## Distance to the site's neighbours and maximum gap near the Fermi level across point defects in crystals that contain zinc

Below you'll find distance to the site's neighbours and maximum gap near the Fermi level for 8 point defects in crystals that contain zinc. These are calculated values (PBE, run in VASP 6.6.1).

| crystal | crystal structure | defect | mean distance to neighbours (Å) | max. gap near the Fermi level (eV) |
|---|---|---|---|---|
| Zn4TeS3 | P-43m | I-doped, cell of 32 atoms | 2.809 | 1.1 |
| ZnP2 | P2_1/c | 6.25% Ag | 2.479 | 0.8 |
| ZnS | wurtzite | 12.5% Fe | 2.333 | 0.6 |
| ZnGeO3 | R-3 | Ag-doped, cell of 40 atoms | 2.182 | 1.0 |
| ScZnInO4 | R3m | 25% Li | 2.108 | 2.1 |
| MgZn2O3 | P3m1 | 5.56% N | 2.022 | 1.2 |
| Zn2SeS | P6_3mc | N-doped, cell of 32 atoms | 1.994 | 1.2 |
| MgZnGeO4 | C2/m | 4.17% N | 1.788 | 1.6 |

The distance to the site's neighbours ranges from 1.788 Å for MgZnGeO4 with 4.17% N up to 2.809 Å for I-doped Zn4TeS3. The distance to the site's neighbours and the maximum gap near the Fermi level tend to move in opposite directions here. Where the distance to the site's neighbours is larger, the maximum gap near the Fermi level is usually smaller.

I-doped Zn4TeS3 and ZnS with 12.5% Fe go against it. The distance to the site's neighbours of I-doped Zn4TeS3 is larger than that of ZnS with 12.5% Fe (2.809 Å and 2.333 Å), but the maximum gap near the Fermi level of I-doped Zn4TeS3 is larger: 1.1 eV compared with 0.6 eV. The 4 crystals that contain oxygen have a mean distance to the site's neighbours of 2.025 Å. The rest come to 2.404 Å.